The density, band gap and effective electron mass shown here for 14 crystals that contain oxygen were obtained by calculation, with HSE06 as the method and the unnamed code as the program.

```
crystal              structure  density (g/cm³)  band gap (eV)  electron mass (mₑ)
YTaO4                   Cmc2_1            7.015          5.197                 1.6
ScGaO3                    R-3c            5.254          5.670                 1.4
Ba2TaGaO6                Fm-3m            7.916          5.577                 1.1
HfTi3O8                   Immm            5.735          3.575                 1.0
BaSrCa2Nb2O9             P-3m1            4.496          4.636                 0.7
SrCa3Nb2O9               P-3m1            3.976          4.487                 0.7
BaNb6O16                  Amm2            5.262          3.114                 0.6
ScSbO3                     R3m            4.814          4.724                 0.6
YAlCO                   P6_3mc            4.496          2.227                 0.5
LaLu3Al4O12              Im-3m            7.990          4.724                 0.4
Y2Cu2SeSO2                Imma            5.854          2.526                 0.3
Y2TaN3O                   Immm            7.339          1.212                 0.3
Sc2TaN3O                  Immm            6.223          1.024                 0.2
CaGeO3        cubic perovskite            5.139          2.811                 0.2
```

On the whole, crystals with a larger band gap also have a larger effective electron mass, though the pattern is not without exceptions. ScSbO3 does not fit this tendency: its band gap is larger than that of HfTi3O8 (4.724 eV against 3.575 eV), yet its effective electron mass is smaller (0.6 mₑ against 1.0 mₑ). A second exception concerns LaLu3Al4O12 and SrCa3Nb2O9. LaLu3Al4O12 has the larger band gap, 4.724 eV against 4.487 eV, yet its effective electron mass is smaller than that of SrCa3Nb2O9, 0.4 mₑ against 0.7 mₑ.